Minimum direct gaps in crystals that contain gallium

Calculations with optB88-vdW, performed in SIESTA, provide the minimum direct gaps of 14 crystals that contain gallium, which are shown in the table. The crystal structures were relaxed beforehand with a different method, PBEsol. The mean atomic mass is derived from the composition given by the formula, not from any calculation.

```
crystal,minimum direct gap (eV),mean atomic mass (u)
Al3GaO6 (R3),4.969,24.67
AlGaO3 (R-3),4.263,28.94
AlGa3O6 (R3),3.514,33.21
AlGa2N3 (P6_3mc),2.629,34.74
GaP (wurtzite),1.397,50.35
Ga2InP3 (Imm2),1.366,57.86
Sc3Ga2InN6 (P3m1),1.349,39.43
Ga3InCu4O8 (P-3m1),1.217,44.14
GaBP2 (P3m1),1.132,35.62
Sr4AlGa3Si4H4 (P3m1),1.089,43.94
GaIn3O6 (Pm),1.080,51.02
GaIn4P5 (Imm2),0.811,68.39
YAlGaN3 (I4mm),0.763,37.94
GaIn2N3 (P-3m1),0.705,56.90
```

Of all the entries, GaIn2N3 shows the smallest minimum direct gap and Al3GaO6 the largest, with values of 0.705 eV and 4.969 eV respectively. A higher mean atomic mass usually goes together with a smaller minimum direct gap in this table. The comparison of Ga2InP3 with YAlGaN3 runs against this pattern. Although Ga2InP3 has a higher mean atomic mass (57.86 u versus 37.94 u), its minimum direct gap of 1.366 eV is larger than that of YAlGaN3 (0.763 eV). The mean minimum direct gap is 3.009 eV among the 5 crystals that contain oxygen and 1.249 eV among those that do not.